Calculated formation energy and band gap of 14 crystals of space group Fm-3m are given below. Method: r2SCAN. Program: GPAW. Mean atomic mass: from the formula, not from the calculations.

```json
[
  {"crystal": "HfTiF6", "formation energy (eV/atom)": -3.674, "mean atomic mass (u)": 42.54, "band gap (eV)": 0.00},
  {"crystal": "K3ScCl6", "formation energy (eV/atom)": -2.311, "mean atomic mass (u)": 37.50, "band gap (eV)": 4.57},
  {"crystal": "K2PbIF6", "formation energy (eV/atom)": -2.062, "mean atomic mass (u)": 52.63, "band gap (eV)": 0.00},
  {"crystal": "Li3YBr6", "formation energy (eV/atom)": -1.767, "mean atomic mass (u)": 58.91, "band gap (eV)": 3.74},
  {"crystal": "K3BiCl6", "formation energy (eV/atom)": -1.755, "mean atomic mass (u)": 53.90, "band gap (eV)": 4.44},
  {"crystal": "CsTlCl3", "formation energy (eV/atom)": -1.572, "mean atomic mass (u)": 88.73, "band gap (eV)": 1.23},
  {"crystal": "Li8I7Cl", "formation energy (eV/atom)": -1.543, "mean atomic mass (u)": 61.20, "band gap (eV)": 4.40},
  {"crystal": "Cs2SnPbBr6", "formation energy (eV/atom)": -1.537, "mean atomic mass (u)": 107.12, "band gap (eV)": 1.27},
  {"crystal": "K3SbBr6", "formation energy (eV/atom)": -1.507, "mean atomic mass (u)": 71.85, "band gap (eV)": 3.17},
  {"crystal": "Rb2AgSbBr6", "formation energy (eV/atom)": -1.305, "mean atomic mass (u)": 88.00, "band gap (eV)": 1.06},
  {"crystal": "Ag2PtCl6", "formation energy (eV/atom)": -0.507, "mean atomic mass (u)": 69.28, "band gap (eV)": 1.65},
  {"crystal": "Rb3Bi", "formation energy (eV/atom)": -0.471, "mean atomic mass (u)": 116.35, "band gap (eV)": 0.57},
  {"crystal": "Na3Au", "formation energy (eV/atom)": -0.180, "mean atomic mass (u)": 66.48, "band gap (eV)": 0.00},
  {"crystal": "K3W", "formation energy (eV/atom)": 2.032, "mean atomic mass (u)": 75.28, "band gap (eV)": 0.00}
]
```

Crystals with a higher formation energy mostly have a higher mean atomic mass as well. Against the tendency: formation energy −0.180 eV/atom for Na3Au and −1.572 eV/atom for CsTlCl3, mean atomic mass 66.48 u and 88.73 u. The mean atomic mass of Na3Au is thus lower despite its higher formation energy.

A further exception is Ag2PtCl6. Its formation energy of −0.507 eV/atom is higher than that of Cs2SnPbBr6 (−1.537 eV/atom), but its mean atomic mass of 69.28 u is lower than the 107.12 u of Cs2SnPbBr6. K3W has the highest formation energy in the table (2.032 eV/atom), HfTiF6 the lowest (−3.674 eV/atom).